# A survey of band gap and ionisation energy in single layers that contain selenium

For 6 single layers that contain selenium, we collect here the band gap and ionisation energy as calculated with r2SCAN using the unnamed code. The geometries were taken from an earlier relaxation carried out with PBE.

```json
[
  {"crystal": "HfSn2SeS5", "band gap (eV)": 0.897, "ionisation energy (eV)": 6.504},
  {"crystal": "PtSe2", "band gap (eV)": 1.609, "ionisation energy (eV)": 6.029},
  {"crystal": "Zr4Se7S", "band gap (eV)": 0.831, "ionisation energy (eV)": 6.006},
  {"crystal": "Hf4Se7S", "band gap (eV)": 0.967, "ionisation energy (eV)": 5.942},
  {"crystal": "Sc4Te5Se", "band gap (eV)": 0.620, "ionisation energy (eV)": 5.514},
  {"crystal": "Sc4Te4SeS", "band gap (eV)": 0.608, "ionisation energy (eV)": 5.473}
]
```

Broadly, crystals with a larger band gap also tend to have a higher ionisation energy. Still, there are departures from the trend, such as PtSe2 and HfSn2SeS5. Here PtSe2 has the larger band gap, at 1.609 eV against 0.897 eV, while its ionisation energy is lower, at 6.029 eV against 6.504 eV. The highest ionisation energy in the table belongs to HfSn2SeS5 (6.504 eV), and the lowest to Sc4Te4SeS (5.473 eV).